## Electron affinity, minimum direct gap and ionisation energy of films that contain copper

We calculated the electron affinity, minimum direct gap and ionisation energy of 13 films that contain copper with PBE, using GPAW. The results are collected in the table. Structure relaxation had been done in advance, with PBEsol.

| crystal | crystal structure | film | electron affinity (eV) | minimum direct gap (eV) | ionisation energy (eV) |
|---|---|---|---|---|---|
| GaCuSeS(010) | Cc | 3.8 Å | 3.6 | 2.135 | 5.6 |
| LiCuBr2(100) | Pmn2_1 | 8.0 Å | 3.0 | 2.135 | 5.1 |
| CuCl(110) | zinc blende | 5.6 Å | 2.9 | 1.767 | 4.7 |
| AlCuSe2(110) | I-42d | 7.9 Å | 3.7 | 1.614 | 5.1 |
| CaAlCuSb2(11-20) | P3m1 | 4.4 Å | 3.2 | 1.476 | 4.5 |
| Li3Cu2I5(001) | – | 15 Å, Cu at the surface | 3.9 | 1.389 | 4.3 |
| GaCu2BS4(100) | I-4 | 12.7 Å | 4.3 | 1.323 | 5.5 |
| ScCuS2(11-20) | P3m1 | 9.3 Å | 3.8 | 1.163 | 4.9 |
| InCuSe2(110) | I-42d | 6.1 Å | 4.2 | 1.008 | 4.9 |
| Cu2BrCl(010) | Pmc2_1 | 19.9 Å | 4.1 | 0.868 | 5.0 |
| In2CuPS2(100) | I-4m2 | 4.0 Å | 4.2 | 0.847 | 5.0 |
| GaCuSe2(110) | I-42d | 17.7 Å | 4.2 | 0.758 | 5.0 |
| AlCuTe2(110) | I-42d | 6.4 Å | 4.7 | 0.347 | 4.9 |

In this table, the minimum direct gap and the ionisation energy showed no clear relation to each other. Averaged over the 3 crystals that contain gallium, the ionisation energy was 5.4 eV. For the remaining crystals the mean was 4.8 eV. The ionisation energy was highest for GaCuSeS(010) (5.6 eV) and lowest for Li3Cu2I5(001) (4.3 eV).